In the following table, 9 crystals that contain gallium are compared by their band gap, mean nearest-neighbour distance and density, each value calculated with r2SCAN in GPAW.

```
crystal               band gap (eV)  mean nearest-neighbour distance (Å)  density (g/cm³)
AlGaIn2O6 (R3)                2.774                                 1.98            6.444
NaLiGa2Te4 (I-4)              2.077                                 2.70            4.377
Al2GaAs3 (Imm2)               1.811                                 2.46            4.205
LiGa2CuSe4 (I-4)              1.340                                 2.44            4.838
GaTlTe2 (I4/mcm)              0.823                                 2.85            6.972
GaIn2As2P (P3m1)              0.306                                 2.51            5.179
Hf3Ti2Ga3 (P6_3/mcm)          0.000                                 2.73            9.607
LiGa2Pd (Pm-3m)               0.000                                 2.65            7.189
Ga2Re (P6_3/mmc)              0.000                                 2.50           11.192
```

Among these crystals, the highest density belongs to Ga2Re (11.192 g/cm³) and the lowest density to Al2GaAs3 (4.205 g/cm³). A tendency can be seen for the density to be lower in crystals whose band gap is larger. An exception to the tendency is found in AlGaIn2O6 and Al2GaAs3, where the band gap is larger for AlGaIn2O6 (2.774 eV versus 1.811 eV) while the density of AlGaIn2O6 is higher (6.444 g/cm³ versus 4.205 g/cm³).